Calculated values of elastic constant C11, elastic constant C12, Poisson's ratio and mean nearest-neighbour distance for 8 crystals of space group P4/mmm are given below. All runs used PET-OMAD-S in UPET.

<table>
<tr><th>crystal</th><th>C11 (GPa)</th><th>C12 (GPa)</th><th>Poisson's ratio</th><th>mean nearest-neighbour distance (Å)</th></tr>
<tr><td>CdPbSe2</td><td>89.0</td><td>56.47</td><td>0.3036</td><td>2.942</td></tr>
<tr><td>GaPt6As</td><td>269.2</td><td>196.78</td><td>0.3913</td><td>2.753</td></tr>
<tr><td>Nb2CuRu</td><td>250.6</td><td>145.88</td><td>0.3880</td><td>2.713</td></tr>
<tr><td>GaInS2</td><td>95.5</td><td>52.74</td><td>0.3504</td><td>2.705</td></tr>
<tr><td>ZnAgPt2</td><td>272.9</td><td>106.11</td><td>0.3693</td><td>2.669</td></tr>
<tr><td>MgHgS2</td><td>124.9</td><td>52.89</td><td>0.3087</td><td>2.666</td></tr>
<tr><td>Ti2NbRu3</td><td>343.1</td><td>124.04</td><td>0.3239</td><td>2.651</td></tr>
<tr><td>TaNbB2</td><td>445.2</td><td>170.15</td><td>0.2161</td><td>2.288</td></tr>
</table>

The table showed a tendency for the elastic constant C12 to be higher in crystals whose elastic constant C11 was higher. One case ran the other way: ZnAgPt2, with the higher elastic constant C11 (272.9 GPa against 250.6 GPa for Nb2CuRu), had an elastic constant C12 of 106.11 GPa, lower than the 145.88 GPa of Nb2CuRu. For Ti2NbRu3 and GaPt6As the tendency did not hold either. The elastic constant C11 was 343.1 GPa for Ti2NbRu3 and 269.2 GPa for GaPt6As, so the elastic constant C11 of Ti2NbRu3 was higher. The elastic constant C12 was 124.04 GPa for Ti2NbRu3 and 196.78 GPa for GaPt6As, so the elastic constant C12 of Ti2NbRu3 was lower.